**Films that contain lithium: calculated ionisation energy, surface energy, band gap and electron affinity**

The table below lists the ionisation energy, surface energy, band gap and electron affinity of 10 films that contain lithium, all calculated with PBEsol in VASP 6.6.1.

```
crystal,crystal structure,film,ionisation energy (eV),surface energy (J/m²),band gap (eV),electron affinity (eV)
Li2TiF6(001),P4_2/mnm,17.8 Å,8.318,0.244,4.6,3.683
LiNbO3(0001),R-3,9.5 Å,6.789,0.282,4.0,2.753
LiAlO2(001),P4_12_12,7.8 Å,6.319,1.713,3.8,2.564
LiGaS2(010),Pna2_1,11.8 Å,6.377,0.519,2.9,3.488
NaLi2H3(10-10),P-3m1,13.1 Å,4.062,0.727,2.8,1.309
LiGeBO4(100),I-4,6.8 Å,5.825,1.265,2.5,3.328
NaLiS2(010),C2/m,9.2 Å,4.890,0.445,1.3,3.591
Li4HN(001),I4_1/a,12.3 Å,2.452,0.883,1.1,1.398
BaLi4P2(110),I4_1/amd,8.2 Å,3.365,0.796,0.2,3.156
LiCrPBr(11-20),P3m1,7.0 Å,4.620,0.653,0.2,4.450
```

The band gap and the ionisation energy tend to move together. A larger band gap usually comes with a higher ionisation energy, but not in every case. One exception is NaLi2H3(10-10) compared with NaLiS2(010). Although the band gap of NaLi2H3(10-10) is larger, at 2.8 eV against 1.3 eV, its ionisation energy of 4.062 eV is lower than the 4.890 eV of NaLiS2(010). Among the crystals, 3 contain oxygen. Their mean band gap is 3.4 eV, whereas that of the others is 1.9 eV.